Calculated minimum direct gaps of crystals with the zinc-blende structure

The table below lists the minimum direct gaps of 8 crystals with the zinc-blende structure, as they were calculated with PBEsol in Elk 10.4.9. The crystal structures had been relaxed beforehand with HSE06. Unlike the other columns, the mean atomic mass was not calculated but taken from the chemical formula.

```
crystal  mean atomic mass (u)  minimum direct gap (eV)
BN                      12.41                    8.844
GaN                     41.87                    1.720
MgSe                    51.64                    2.501
BeTe                    68.31                    3.619
GaAs                    72.32                    0.333
InP                     72.90                    0.503
ZnTe                    96.49                    1.056
CdTe                   120.00                    0.544
```

The mean atomic mass and the minimum direct gap largely ran against each other: a higher mean atomic mass usually came with a smaller minimum direct gap. One exception was BeTe: its mean atomic mass was higher than that of GaN (68.31 u against 41.87 u), yet its minimum direct gap, 3.619 eV, was larger than the 1.720 eV of GaN. The values of the minimum direct gap spanned the range between GaAs, with 0.333 eV, and BN, with 8.844 eV.